Listed below are mean nearest-neighbour distance and surface energy of 8 films with (001) faces. All values were calculated with rev-vdW-DF2 using CP2K.

| crystal | crystal structure | film | mean nearest-neighbour distance (Å) | surface energy (J/m²) |
|---|---|---|---|---|
| Sr2PdO3(001) | Immm | 12.7 Å | 2.194 | 0.819 |
| IrGe(001) | Pnma | 9.4 Å | 2.491 | 1.688 |
| ScN(001) | rock salt | 6.8 Å | 2.194 | 1.500 |
| RuGe(001) | P2_13 | 12.2 Å | 2.479 | 1.877 |
| Zr2N(001) | rutile | 8.2 Å | 2.180 | 2.440 |
| WSi2(001) | I4/mmm | 7.8 Å | 2.572 | 2.625 |
| VPt2(001) | Immm | 12.6 Å | 2.694 | 2.652 |
| WMo2(001) | Fmmm | 6.7 Å | 2.673 | 3.188 |

Mean nearest-neighbour distance and surface energy tend to rise together in this table. An exception is IrGe(001). Its mean nearest-neighbour distance, 2.491 Å, is larger than that of Zr2N(001), 2.180 Å, but its surface energy, 1.688 J/m², is lower than the 2.440 J/m² of Zr2N(001). Of all entries, WMo2(001) has the highest surface energy (3.188 J/m²) and Sr2PdO3(001) the lowest (0.819 J/m²).